I've put the band gaps of 10 crystals of space group P4/mmm that contain oxygen into the table below. The figures come from PBE calculations run in GPAW 26.7.0. The crystal structures themselves come from an earlier relaxation with PBEsol. The mean atomic masses come straight from the chemical formulae rather than from the calculations.

```
crystal        band gap (eV)  mean atomic mass (u)
BaSnSO2                 0.00                  64.0
Ba2NbSbO6               0.00                  58.5
Ba2Ca2Zn3HgO8           0.00                  55.0
Ca6GeSnO2               0.00                  46.4
KScZr2O6                1.70                  36.2
NaLaSn2O6               1.73                  49.5
ZrSn3O6                 1.79                  54.3
La2YAlO6                1.81                  49.0
ZrHf2Pb3O9              2.43                  80.9
KYHf2O6                 3.12                  58.1
```

With a mean atomic mass of 58.5 u, Ba2NbSbO6 is very close to KYHf2O6 at 58.1 u. Their band gap is another matter, at 0.00 eV and 3.12 eV respectively. As far as this table goes, knowing the mean atomic mass of a crystal tells you little about its band gap. The mean band gap is 0.00 eV for the 3 crystals that contain barium and 1.80 eV for all the others.

Bear in mind that these calculations say nothing about whether every one of these crystals can be made. Some are known only as predictions.